**Surface energy and work function across films that contain tellurium**

We worked through 17 films that contain tellurium in Quantum ESPRESSO 7.5, computing the surface energy and work function of each with PBEsol, and the results went into the table below.

\begin{tabular}{lrrrr}
\hline
crystal & crystal structure & film & surface energy (J/m²) & work function (eV) \\
\hline
Zr5Te4(110) & I4/m & 7.6 Å & 0.6 & 3.69 \\
LaTe(110) & rock salt & 13.6 Å & 0.8 & 2.84 \\
Pb4Te2SeS(010) & C2/m & 6.6 Å & 0.5 & 4.39 \\
PbTe(110) & rock salt & 6.8 Å & 0.5 & 4.48 \\
RuSbTe(001) & P2\_1/c & 9.1 Å & 1.0 & 4.66 \\
TiAsTe(100) & Immm & 5.3 Å & 1.1 & 4.26 \\
LaTe2(100) & Pma2 & 6.8 Å & 0.8 & 4.10 \\
GeSb2Te4(10-11) & R-3m & 3.7 Å & 0.4 & 4.89 \\
Na2LiTe3(100) & Cmcm & 21.1 Å & 0.3 & 3.71 \\
RhTe2(11-20) & CdI2 type & 9.8 Å & 0.9 & 4.87 \\
CuAuTe(010) & Cmcm & 4.4 Å & 0.3 & 4.00 \\
MnFeTe2(10-10) & P-3m1 & 14.1 Å & 0.8 & 4.66 \\
Fe2TeSe(100) & Pmmn & 7.8 Å & 0.6 & 4.51 \\
SbTe(10-10) & P-3m1 & 12.4 Å & 0.5 & 4.11 \\
CrTe(10-10) & NiAs type & 10.5 Å & 0.6 & 4.55 \\
TeSe(100) & C2 & 5.6 Å & 0.3 & 5.45 \\
Ag4Te3(10-11) & R-3m & 3.6 Å & 0.4 & 5.39 \\
\hline
\end{tabular}

Between work function and surface energy we found no clear relation in this table. TeSe(100) stood out with the largest work function of the set, 5.45 eV, and LaTe(110) with the smallest work function, 2.84 eV. With almost equal work functions (4.89 eV for GeSb2Te4(10-11), 4.87 eV for RhTe2(11-20)), the two still differed clearly in surface energy, 0.4 J/m² against 0.9 J/m².